## Density and lattice parameter a of crystals with the diamond structure

Below are 17 crystals with the diamond structure. We calculated their density and lattice parameter a with RPBE, using VASP.

```json
[
  {"crystal": "Mo", "density (g/cm³)": 6.76, "a (Å)": 5.733},
  {"crystal": "Sn", "density (g/cm³)": 5.17, "a (Å)": 6.731},
  {"crystal": "Hg", "density (g/cm³)": 7.25, "a (Å)": 7.164},
  {"crystal": "Si", "density (g/cm³)": 2.25, "a (Å)": 5.497},
  {"crystal": "Ni", "density (g/cm³)": 5.66, "a (Å)": 5.163},
  {"crystal": "B", "density (g/cm³)": 2.12, "a (Å)": 4.076},
  {"crystal": "In", "density (g/cm³)": 4.71, "a (Å)": 6.869},
  {"crystal": "Mg", "density (g/cm³)": 0.96, "a (Å)": 6.963},
  {"crystal": "Sb", "density (g/cm³)": 4.56, "a (Å)": 7.077},
  {"crystal": "Pd", "density (g/cm³)": 6.93, "a (Å)": 5.888},
  {"crystal": "Zr", "density (g/cm³)": 4.67, "a (Å)": 6.378},
  {"crystal": "Zn", "density (g/cm³)": 4.03, "a (Å)": 5.994},
  {"crystal": "Fe", "density (g/cm³)": 6.26, "a (Å)": 4.911},
  {"crystal": "Ti", "density (g/cm³)": 3.21, "a (Å)": 5.827},
  {"crystal": "Bi", "density (g/cm³)": 6.92, "a (Å)": 7.374},
  {"crystal": "Nb", "density (g/cm³)": 5.87, "a (Å)": 5.947},
  {"crystal": "W", "density (g/cm³)": 12.05, "a (Å)": 5.874}
]
```

The lattice parameter a spans from 4.076 Å for B to 7.374 Å for Bi. In this table, density and lattice parameter a show no clear relation.